**Computed density and bulk modulus for crystals that contain platinum**

Listed below are 11 crystals that contain platinum with their density and bulk modulus, each worked out in UPET with PET-OMat-S.

| crystal | structure | density (g/cm³) | bulk modulus (GPa) |
|---|---|---|---|
| Fe2NiCu4Pt | Amm2 | 10.373 | 158.33 |
| Co2Ni4PtIrSi8 | Pm | 7.798 | 176.01 |
| SrCa5Li3Pt3 | Cm | 4.337 | 24.02 |
| Ni2PdPtSiGe3 | Pm | 9.312 | 136.28 |
| AlCuPt2 | P3m1 | 13.748 | 172.97 |
| FeNi6Pt | Fm-3m | 10.777 | 184.84 |
| CuPt7 | Fm-3m | 19.549 | 216.41 |
| Zn2Ni3Pt | C2/m | 11.094 | 168.26 |
| Ag3Pt | Pnnm | 12.629 | 119.12 |
| Rb4PdPtC4 | P-3m1 | 4.215 | 34.25 |
| Cr3Pt2Re3 | Amm2 | 16.288 | 258.15 |

The density ranges from 4.215 g/cm³ for Rb4PdPtC4 up to 19.549 g/cm³ for CuPt7. On the whole, crystals with a higher density also have a higher bulk modulus, though not every pair follows this. Not all crystals follow this pattern. The density is higher for Ag3Pt (12.629 g/cm³) than for Co2Ni4PtIrSi8 (7.798 g/cm³), whereas the bulk modulus of Ag3Pt (119.12 GPa) is lower than that of Co2Ni4PtIrSi8 (176.01 GPa). On average, the density is 14.557 g/cm³ for the 3 crystals that contain copper and 9.556 g/cm³ for the rest.

Calculations of this kind do not tell us whether all of these crystals can actually be made. Some of them exist only on paper.